Survey of crystals that contain oxygen: band gaps

For 10 crystals that contain oxygen, the band gaps were calculated with HSE03, using VASP 6.6.1. The table collects the results. All calculations start from structures that had been relaxed with PBE. The column of mean atomic masses is derived from the formulas rather than computed.

| crystal | structure | mean atomic mass (u) | band gap (eV) |
|---|---|---|---|
| ZrHfO4 | P4/mmm | 55.62 | 4.67 |
| ZrTiO4 | P4/nbm | 33.85 | 4.32 |
| LiFePO4 | Pnma | 22.54 | 3.80 |
| TeO2 | P4_12_12 | 53.20 | 3.70 |
| ZrTiPb2O6 | Pmm2 | 64.95 | 3.24 |
| SnPbO3 | Amm2 | 74.78 | 1.98 |
| TiPbSO2 | Amm2 | 63.83 | 1.92 |
| TiAl2PbO6 | I-42m | 40.50 | 1.74 |
| YAgSO | I-4m2 | 61.21 | 0.75 |
| InCuO2 | P4mm | 52.59 | 0.00 |

- Of all entries, ZrHfO4 shows the largest band gap and InCuO2 the smallest band gap.
- Sorting by mean atomic mass leaves the band gap without a recognisable pattern.
- Averaged over the 3 crystals that contain zirconium, the band gap is 4.08 eV. For the remaining crystals it is 1.98 eV.

Calculations of this kind do not show whether all of these crystals can be made. Some of them exist only on paper.